Point defects in crystals that contain oxygen: distance to the site's neighbours, maximum gap near the Fermi level and maximum atomic spin moment

For 11 point defects in crystals that contain oxygen, the table reports the distance to the site's neighbours, maximum gap near the Fermi level and maximum atomic spin moment, computed at the PBE level in VASP.

```
crystal	crystal structure	defect	mean distance to neighbours (Å)	max. gap near the Fermi level (eV)	max. spin moment of an atom (μB)
Al2SiO5	P-1	Zn-doped, cell of 32 atoms	2.058	4.93	0.2
SiO2	R32	Bi-doped, cell of 27 atoms	2.147	3.43	0.2
HfO2	P4_2/nmc	Nb-doped, −2% biaxial strain in the (001) plane, cell of 24 atoms	1.993	3.38	0.8
SiGeO4	C222_1	P-doped, cell of 24 atoms	2.259	1.57	0.4
SrCu2O2	I4_1/amd	12.5% N	1.812	1.54	0.2
AlInO3	R32	4.17% N	2.072	1.22	0.5
In3BiO6	R3	Pb-doped, cell of 30 atoms	2.413	1.10	0.2
MgZnH4O4	–	Au-doped, sheet, cell of 40 atoms	2.324	0.97	0.5
Mg2ZnO3	P-6m2	8.33% Cu	2.088	0.74	0.6
NiCO3	R-3c	Co-doped, cell of 40 atoms	2.106	0.66	2.6
MgZnO2	R3m	Ni-doped, cell of 28 atoms	1.998	0.61	1.6
```

As a tendency, the maximum atomic spin moment is smaller for crystals whose maximum gap near the Fermi level is larger. Nb-doped HfO2 and Pb-doped In3BiO6 run against the tendency: with a maximum gap near the Fermi level of 3.38 eV against 1.10 eV, Nb-doped HfO2 has the larger maximum gap near the Fermi level, whereas its maximum atomic spin moment, 0.8 μB against 0.2 μB, is larger.